Electron affinity and minimum direct gap of films with (11-20) faces

Each row of the table belongs to one of 6 films with (11-20) faces and shows its electron affinity and minimum direct gap, as GPAW calculates them with WC. HSE06 provides the relaxed crystal structures that these calculations start from.

\begin{tabular}{lrrrr}
\hline
crystal & crystal structure & film & electron affinity (eV) & minimum direct gap (eV) \\
\hline
MgZn2P2(11-20) & P-3m1 & 7.8 Å & 3.78 & 0.869 \\
MgSnPbSe3(11-20) & P3m1 & 8.3 Å & 3.54 & 1.532 \\
AlBPN(11-20) & P3m1 & 7.9 Å & 3.47 & 1.772 \\
CsIBr2(11-20) & R-3m & 16.1 Å & 3.99 & 2.005 \\
GaBiTeO6(11-20) & P312 & 10.4 Å & 4.75 & 2.316 \\
GaSiO3(11-20) & P-31m & 7.0 Å & 4.07 & 3.190 \\
\hline
\end{tabular}

As a rule, the minimum direct gap is larger where the electron affinity is larger. The tendency does not hold for MgZn2P2(11-20) and AlBPN(11-20). Although MgZn2P2(11-20) has a larger electron affinity (3.78 eV against 3.47 eV), its minimum direct gap is smaller than that of AlBPN(11-20) (0.869 eV against 1.772 eV). The smallest electron affinity belongs to AlBPN(11-20) (3.47 eV), the largest electron affinity to GaBiTeO6(11-20) (4.75 eV).